## Calculated net spin moments per atom for crystals that contain antimony

Listed here are 9 crystals that contain antimony together with their net spin moments per atom. The values were computed with PBEsol in GPAW. The mean atomic mass requires no calculation of the kind described here. It is fixed by the formula.

```
crystal	structure	net moment per atom (μB)	mean atomic mass (u)
CrFeCu2Sb2	P4mm	1.01	80
MnSbSe2I	C2/m	1.00	92
GaFe2Sb	Pmn2_1	0.92	76
MnFeBiSbO6	R3	0.70	54
CrSb2	I4/mcm	0.63	99
Fe2BiSbO6	R3	0.60	54
Co2Sb	P4/nmm	0.53	80
LaFeSb2O6	R3	0.50	53
LaCeAu2Bi2Sb2	Pmm2	0.03	167
```

The values of the mean atomic mass and of the net spin moment per atom appear unrelated in this table. Among these crystals the net spin moment per atom is largest for CrFeCu2Sb2 (1.01 μB) and smallest for LaCeAu2Bi2Sb2 (0.03 μB). The mean net spin moment per atom is 0.44 μB among the 3 crystals that contain bismuth and 0.77 μB among the remainder.